### Work function and density of states near the Fermi level of films that contain tin

For 8 films that contain tin I ran r2SCAN calculations in VASP 6.6.1 to get the work function and density of states near the Fermi level. The values are in the table. The crystal structures had been relaxed with PBEsol before these calculations.

| crystal | crystal structure | film | work function (eV) | DOS within 0.2 eV of the Fermi level (states/eV per atom) |
|---|---|---|---|---|
| FeSn2(101) | I4/mcm | 4.1 Å | 4.31 | 0.61 |
| MnNi2Sn(110) | Heusler | 8.4 Å | 4.45 | 0.59 |
| MnRh2Sn(110) | Heusler | 6.6 Å | 4.48 | 0.51 |
| PdSn4(001) | Ccce | 9.6 Å | 4.51 | 0.44 |
| PtSn4(001) | Ccce | 12.8 Å | 4.38 | 0.42 |
| MnCu2Sn(001) | Cmcm | 4.3 Å | 4.44 | 0.42 |
| Si4Ge2SnC3(100) | I-4m2 | 6.9 Å | 4.60 | 0.21 |
| Na2AlSi2Sn(100) | – | 8 Å, Sn at the surface | 3.80 | 0.15 |

Si4Ge2SnC3(100) has the largest work function in the table (4.60 eV), and Na2AlSi2Sn(100) has the smallest work function (3.80 eV). I checked whether the density of states near the Fermi level tracks the work function, and in this set it does not in any clear way.